How crystals that contain copper compare in Fermi velocity and mean nearest-neighbour distance

Here are 9 crystals that contain copper, each with its Fermi velocity and mean nearest-neighbour distance. The numbers come from calculations with PBEsol, run in GPAW.

| crystal | mean Fermi velocity (×10⁵ m/s) | mean nearest-neighbour distance (Å) |
|---|---|---|
| LiCuRhBi (F-43m) | 5.3 | 2.7381 |
| Cu3Bi (Fm-3m) | 7.8 | 2.7299 |
| CdCuSb (half-Heusler) | 8.7 | 2.7081 |
| Cu2AgAu (Pmm2) | 9.3 | 2.6961 |
| CuAgPd2 (Heusler) | 3.1 | 2.6579 |
| CuAu (CsCl type) | 12.4 | 2.6538 |
| NiCuPdSn (F-43m) | 7.1 | 2.6404 |
| CuRu3 (Pmm2) | 3.0 | 2.5751 |
| Al2Cu (P4/mmm) | 10.8 | 2.4949 |

The mean nearest-neighbour distance is largest for LiCuRhBi (2.7381 Å) and smallest for Al2Cu (2.4949 Å). The Fermi velocity and the mean nearest-neighbour distance do not follow each other in any obvious way.